The table lists the band gap and effective hole mass of 14 crystals of 5 elements, calculated with PBEsol in VASP. The calculations were performed on structures relaxed beforehand with PBE. The mean atomic mass listed in the table is obtained from the formula and does not depend on the calculations.

| crystal | structure | band gap (eV) | hole mass (mₑ) | mean atomic mass (u) |
|---|---|---|---|---|
| Na4SiGeS4O2 | Cm | 2.47 | 1.797 | 29.4 |
| YSc2Al2GaN6 | C2 | 1.13 | 0.644 | 32.2 |
| YSc2Al2InN6 | P1 | 2.36 | 2.071 | 36.0 |
| NbVZnCdO7 | P1 | 2.81 | 2.426 | 39.4 |
| HfSi2GeN4O2 | P1 | 3.55 | 1.528 | 39.5 |
| YSc4Ga2InN8 | C222 | 1.14 | 0.331 | 39.7 |
| Zn4SiGe2SnN8 | P1 | 1.50 | 0.499 | 41.6 |
| K4Na2Al2As3P | Cm | 1.05 | 2.260 | 42.7 |
| HfSiGeSnO8 | P-1 | 1.85 | 1.568 | 43.8 |
| HfSiGe2N4O2 | P1 | 2.75 | 4.308 | 44.0 |
| SrCaWMoO8 | I-4 | 3.67 | 2.442 | 44.6 |
| Lu3ScAl2Ga2O12 | R3 | 4.10 | 2.857 | 47.8 |
| Mg2Zn2Cd2Se5S | P3m1 | 0.91 | 0.345 | 69.3 |
| InCd2SbS4Br2 | Cm | 1.24 | 0.755 | 74.9 |

Band gap and effective hole mass are positively correlated in this set: crystals whose band gap is larger mostly have a larger effective hole mass. This does not apply to every pair. HfSi2GeN4O2 has a larger band gap than K4Na2Al2As3P (3.55 eV and 1.05 eV) and nevertheless a smaller effective hole mass (1.528 mₑ and 2.260 mₑ).